**Substitution energy and distance to the site's neighbours in a set of yttrium-doped crystals**

Here are 7 yttrium-doped crystals. The columns show substitution energy and distance to the site's neighbours. These are calculated values. The method is MACE-MPA-0, and the program is MACE.

| crystal | crystal structure | defect | substitution energy (eV) | mean distance to neighbours (Å) |
|---|---|---|---|---|
| ThGa2 | P6/mmm | Y-doped, cell of 24 atoms | -0.014 | 3.240 |
| Li | bcc | Y-doped, cell of 54 atoms | 0.691 | 3.169 |
| ScNi2 | cubic Laves | Y-doped, cell of 24 atoms | 0.396 | 2.944 |
| SrHfP2 | R-3m | Y-doped, cell of 28 atoms | -0.728 | 2.903 |
| Ru | hcp | Y-doped, cell of 36 atoms | 1.730 | 2.801 |
| Cu2ZnSnS4 | I-4 | Y-doped, cell of 32 atoms | -3.010 | 2.593 |
| Sc3Al2N5 | C2/m | Y-doped, cell of 30 atoms | 1.241 | 2.306 |

The substitution energy and the distance to the site's neighbours show no clear relation in this table. Defects are treated as neutral. Any atom added or removed is exchanged with its pure element.